**Volume per atom, Young's modulus and Poisson's ratio for a set of crystals that contain tantalum**

For this exercise we computed the volume per atom, Young's modulus and Poisson's ratio of 14 crystals that contain tantalum with PBE, using CP2K 2026.2, and collected the results in the following table.

| crystal | volume per atom (Å³) | Young's modulus (GPa) | Poisson's ratio |
|---|---|---|---|
| TaVC2 (P4/mmm) | 10.21 | 522.03 | 0.22 |
| TaN (rock salt) | 10.60 | 329.83 | 0.33 |
| TaMoC2 (P4/mmm) | 10.74 | 512.17 | 0.24 |
| TaNbN2 (Pmm2) | 10.88 | 550.79 | 0.22 |
| Ta3WC4 (Pm-3m) | 10.90 | 556.70 | 0.23 |
| ZrTaC2 (P4/mmm) | 11.92 | 495.08 | 0.20 |
| TaMnAlCo (F-43m) | 13.08 | 316.31 | 0.25 |
| TaVSi2 (Pmmm) | 14.43 | 215.82 | 0.30 |
| TaNiSi (half-Heusler) | 15.13 | 195.54 | 0.33 |
| TaNbP2 (Imm2) | 15.96 | 292.97 | 0.25 |
| TaMo (CsCl type) | 16.88 | 214.87 | 0.35 |
| TaNbW2 (F-43m) | 16.88 | 203.58 | 0.36 |
| TaRuSb (half-Heusler) | 19.95 | 184.55 | 0.33 |
| TaNbTe8 (P422) | 31.09 | 47.78 | 0.25 |

Crystals with a higher Young's modulus tend to have a lower Poisson's ratio. Not every pair follows the trend. Compare TaN and TaNbTe8: the Young's modulus is 329.83 GPa for TaN and 47.78 GPa for TaNbTe8, while the Poisson's ratio is 0.33 and 0.25, so here the Poisson's ratio is higher for the crystal whose Young's modulus is higher. Of all the crystals here, TaNbW2 has the highest Poisson's ratio (0.36), while ZrTaC2 has the lowest (0.20). If we split the table into the 4 crystals that contain carbon and the remaining ones, the mean Poisson's ratio is 0.22 for the first group and 0.30 for the second.